Each of the 16 point defects in crystals that contain magnesium in this table has its defect formation energy and gap between filled and empty levels given, calculated with PBEsol in GPAW.

```
crystal     crystal structure                                                                              defect  defect formation energy (eV)  gap between filled and empty levels (eV)
KMgF3        cubic perovskite                                                         F vacancy, cell of 39 atoms                           6.7                                       1.0
MgZnO2                   P3m1                                                        Zn vacancy, cell of 35 atoms                           5.8                                       0.0
Mg2ZnO3                  Immm  O vacancy (site 2 of 2), +1.5% biaxial strain in the (001) plane, cell of 29 atoms                           5.5                                       2.4
MgAg2SiS4                 I-4                                                        Mg vacancy, cell of 31 atoms                           4.3                                       0.0
MgPbO2                 P4/nmm                                                 Pb-on-Mg antisite, cell of 32 atoms                           4.0                                       1.8
MgZnSe2                   R3m                                Se vacancy (next to 3 Mg and 1 Zn), cell of 27 atoms                           3.5                                       1.7
CaMg5Te6                   Cm                                          Te vacancy (site 2 of 6), cell of 23 atoms                           3.3                                       0.9
Mg4ZnCdAs4                 P1                   Cd-on-As antisite (next to 1 Cd, 4 Mg and 2 Zn), cell of 30 atoms                           2.1                                       0.0
Mg2HgTe2Se              I-4m2        Hg-on-Mg antisite, +2.4% biaxial strain in the (001) plane, cell of 30 atoms                           1.6                                       0.7
MgZn4O5                   I-4                                                    O interstitial, cell of 31 atoms                           1.6                                       1.3
MgZn2CdO4                P3m1                                                    O interstitial, cell of 33 atoms                           1.4                                       0.6
MgSc2Se4               spinel                                                   Se interstitial, cell of 29 atoms                           0.9                                       0.8
MgZnCd2S4                  Pm           S interstitial, −1.2% biaxial strain in the (001) plane, cell of 33 atoms                           0.9                                       1.6
Li4Mg2SiSn               Cmm2                                   Mg-on-Li antisite (site 1 of 5), cell of 32 atoms                           0.9                                       0.0
MgSiAs2                 I-42d                                                   Li interstitial, cell of 33 atoms                           0.3                                       0.0
Mg2SiSnN4                 I-4                                                 Si-on-Sn antisite, cell of 32 atoms                          -2.8                                       2.3
```

Sorting by defect formation energy does not bring the gap between filled and empty levels into any clear order. If we group by whether the crystals contain silicon, the 4 that do average 0.7 eV in defect formation energy, and the others 3.1 eV.